We calculated the Poisson's ratio, shear modulus and lattice parameter a of 16 crystals of the NiAs type with r2SCAN, using the unnamed code, and the results are collected in the following table.

\begin{tabular}{lrrr}
\hline
crystal & Poisson's ratio & shear modulus (GPa) & a (Å) \\
\hline
PtSb & 0.3845 & 34.48 & 4.184 \\
PdPb & 0.3829 & 23.51 & 4.272 \\
InN & 0.3735 & 47.77 & 3.257 \\
PaN & 0.3632 & 59.68 & 3.423 \\
PdSb & 0.3628 & 34.86 & 4.110 \\
PtPb & 0.3567 & 34.36 & 4.320 \\
NiGe & 0.3375 & 56.28 & 3.607 \\
MoN & 0.3340 & 134.30 & 2.846 \\
NbAs & 0.3259 & 61.62 & 3.442 \\
NiSb & 0.2973 & 58.25 & 3.929 \\
TiAl & 0.2968 & 53.21 & 2.884 \\
SrO & 0.2706 & 48.80 & 3.547 \\
ZrN & 0.2533 & 152.91 & 3.186 \\
ScSe & 0.2480 & 52.47 & 3.807 \\
MoC & 0.2402 & 222.55 & 2.913 \\
ScS & 0.2340 & 67.46 & 3.617 \\
\hline
\end{tabular}

For most of the crystals, a higher shear modulus goes together with a smaller lattice parameter a. Not all crystals follow this pattern. The shear modulus is higher for NiSb (58.25 GPa) than for InN (47.77 GPa), whereas the lattice parameter a of NiSb (3.929 Å) is larger than that of InN (3.257 Å). Separating the 3 crystals that contain antimony from the others gives mean values of the lattice parameter a of 4.074 Å and 3.471 Å, respectively.